### Crystals of three elements: minimum direct gap and Young's modulus

The table lists 10 crystals of three elements with their minimum direct gap and Young's modulus. All values were calculated with PBEsol+U in the unnamed plane-wave code.

| crystal | minimum direct gap (eV) | Young's modulus (GPa) |
|---|---|---|
| Zn2TeSe (P3m1) | 0.55 | 64.92 |
| TiSiO4 (Cmmm) | 1.43 | 376.12 |
| LiCuS (half-Heusler) | 1.61 | 109.97 |
| MgZnSe2 (P3m1) | 1.65 | 51.13 |
| ScAuO2 (R-3m) | 1.79 | 120.44 |
| SrCeO3 (P3m1) | 2.39 | 100.07 |
| ScAgO2 (R-3m) | 2.69 | 110.30 |
| SnSiO4 (F-43m) | 2.97 | 62.41 |
| CuScO2 (R-3m) | 3.07 | 121.23 |
| TiSiO4 (F-43m) | 4.48 | 71.61 |

These crystals show no clear relation between Young's modulus and minimum direct gap. The Young's modulus ranges from 51.13 GPa for MgZnSe2 to 376.12 GPa for TiSiO4 (Cmmm).